Electron affinity and band gap of single layers that contain bromine

Listed are 10 single layers that contain bromine with their electron affinity and band gap, all computed at the HSE06@PBE level in GPAW. The crystal structures were relaxed beforehand with PBE.

| crystal | electron affinity (eV) | band gap (eV) |
|---|---|---|
| MgHgBr4 | 4.60 | 3.2 |
| MgCdHg2Br8 | 4.61 | 3.2 |
| ZrBrN | 4.01 | 3.1 |
| GeBrN | 4.68 | 2.5 |
| CdBr2 | 3.80 | 4.3 |
| BrO3 | 6.83 | 2.6 |
| SnBrN | 4.85 | 2.2 |
| S3Br | 4.92 | 0.8 |
| InBr | 2.46 | 3.1 |
| PbBr2 | 4.07 | 3.6 |

The electron affinity ranges from 2.46 eV for InBr to 6.83 eV for BrO3. The band gap mostly falls as the electron affinity rises, being smaller in crystals whose electron affinity is larger. Against this, PbBr2 has a larger electron affinity than InBr (4.07 eV against 2.46 eV) but a larger band gap (3.6 eV against 3.1 eV).